### Lattice parameter a and band gap across crystals of space group R-3c, computed values

The values in the table are computed ones: the lattice parameter a and band gap of 11 crystals of space group R-3c, from vdW-DF-cx runs in SIESTA 5.4.2. We list the mean atomic mass as well, but it is fixed by the formula and not computed in these runs.

```
crystal   a (Å)  band gap (eV)  mean atomic mass (u)
LiNbSe3  6.8000          0.000                  67.4
CsSrF3   6.7525          6.602                  55.5
LaGaO3   5.5610          3.480                  51.3
AlBiO3   5.3918          2.348                  56.8
LaAlO3   5.3770          3.839                  42.8
YAlO3    5.2772          5.044                  32.8
LiNbO3   5.2378          2.395                  29.6
AlInO3   5.2151          1.992                  38.0
LuBO3    4.9299          5.094                  46.8
ScBO3    4.7711          4.336                  20.8
GaBO3    4.6240          3.929                  25.7
```

If you compare two crystals from the table, the one with the higher mean atomic mass usually also has the larger lattice parameter a. Compare LuBO3 with YAlO3. Although LuBO3 has a higher mean atomic mass (46.8 u versus 32.8 u), its lattice parameter a is smaller (4.9299 Å versus 5.2772 Å). For the 3 crystals that contain boron, the lattice parameter a averages 4.7750 Å, compared with 5.7016 Å for all the others. Sorted from the largest lattice parameter a to the smallest lattice parameter a, the list starts with LiNbSe3 at 6.8000 Å and ends with GaBO3 at 4.6240 Å.